### Calculated density of states near the Fermi level and defect formation energy, point defects in crystals that contain antimony

The table lists the density of states near the Fermi level and defect formation energy of 10 point defects in crystals that contain antimony. All values were calculated with PBE in VASP 6.6.1.

```
crystal,crystal structure,defect,DOS within 0.4 eV of the Fermi level (states/eV per atom),defect formation energy (eV)
NiSbTe4,P2/m,"Ni vacancy, cell of 23 atoms",0.61,1.084
GaIn6Sb7,R3m,"In-on-Sb antisite (site 2 of 7), cell of 42 atoms",0.16,1.289
SrHfCu2Sb4,P4mm,"O interstitial, cell of 33 atoms",0.35,-1.875
GaIn6Sb,P-6m2,"H interstitial, cell of 25 atoms",0.47,0.491
AgSbTe2,R-3m,"Li interstitial, cell of 29 atoms",0.25,-0.639
La2ZnNiSb4,P-4m2,"Sb-on-Ni antisite, cell of 32 atoms",0.40,2.248
Ga8AuSb,C2,"Sb-on-Ga antisite (7-fold site), cell of 30 atoms",0.40,0.253
GaInSbP,R3m,"P-on-Sb antisite, cell of 28 atoms",0.14,-0.595
Ga2SbP,P3m1,"Ga-on-P antisite, cell of 36 atoms",0.18,1.172
Ga2SbAs,R3m,"Sb vacancy, cell of 27 atoms",0.14,2.171
```

The defect formation energy was highest for the Sb-on-Ni antisite in La2ZnNiSb4 and lowest for the O interstitial in SrHfCu2Sb4, with values of 2.248 eV and −1.875 eV. The table showed no evident trend linking the defect formation energy to the density of states near the Fermi level. The energies listed are for neutral defects, taking the pure elements as the source and sink of exchanged atoms.